Using VASP 6.6.1 and PBEsol, I worked out the change in volume per atom and distance to the site's neighbours of 7 point defects in crystals that contain antimony. The results are gathered in the table.

```
crystal     crystal structure                      defect  change in volume (%)  mean distance to neighbours (Å)
GaSb              zinc blende   P-doped, cell of 32 atoms                 -2.20                             2.41
B2SbAs                    R3m  Ge-doped, cell of 32 atoms                  3.27                             2.44
TiCoSb           half-Heusler  Sn-doped, cell of 24 atoms                  0.35                             2.55
AlIn2SbP2                P3m1  Sn-doped, cell of 36 atoms                  0.72                             2.60
In4SbAs3                  R3m                      25% Cd                 -1.70                             2.75
GaIn2Sb2As               P3m1  Te-doped, cell of 24 atoms                  1.22                             2.85
Mg3Sb2                  P-3m1  Ag-doped, cell of 30 atoms                 -0.93                             2.89
```

I looked for a link between the change in volume per atom and the distance to the site's neighbours in these crystals and did not find a clear one.